I have now computed mean nearest-neighbour distance and minimum direct gap for 12 crystals that contain selenium with rev-vdW-DF2, running VASP 6.6.1, and the results are collected in the following table. Unlike the other columns, the mean atomic mass needs no calculation beyond the formula.

```
crystal	structure	mean nearest-neighbour distance (Å)	mean atomic mass (u)	minimum direct gap (eV)
SnPb2TeSe2	P3m1	3.0825	136	0.22
GeSb2Te3Se	Cm	2.9038	111	0.21
ZrHfSe4	P2/m	2.6782	98	0.44
InSe	R3m	2.6734	97	0.16
CrWSe4	P-6m2	2.4886	92	0.44
Ge7SnTe3Se5	Pm	2.6586	88	0.60
Sn3SeS2	C2/m	2.6520	83	0.20
Ge8Se7S	Cm	2.5591	73	0.92
HfSn2SeS5	Cm	2.5745	73	0.82
Sn2SeS3	C2/m	2.6071	69	0.99
Ti2Sn3Se5S5	Cm	2.5414	67	0.53
Se2C	Cmce	1.7115	57	1.88
```

I find the largest minimum direct gap for Se2C, at 1.88 eV, and the smallest minimum direct gap for InSe, at 0.16 eV. I see a general tendency for a larger minimum direct gap to go with a lower mean atomic mass. I note an exception in ZrHfSe4 compared with Sn3SeS2: its minimum direct gap is larger (0.44 eV versus 0.20 eV), while its mean atomic mass is higher (98 u versus 83 u). The same kind of exception appears for SnPb2TeSe2 and InSe. With 0.22 eV, the minimum direct gap of SnPb2TeSe2 is larger than the 0.16 eV of InSe, yet the mean atomic mass of SnPb2TeSe2, 136 u, is higher than that of InSe, 97 u.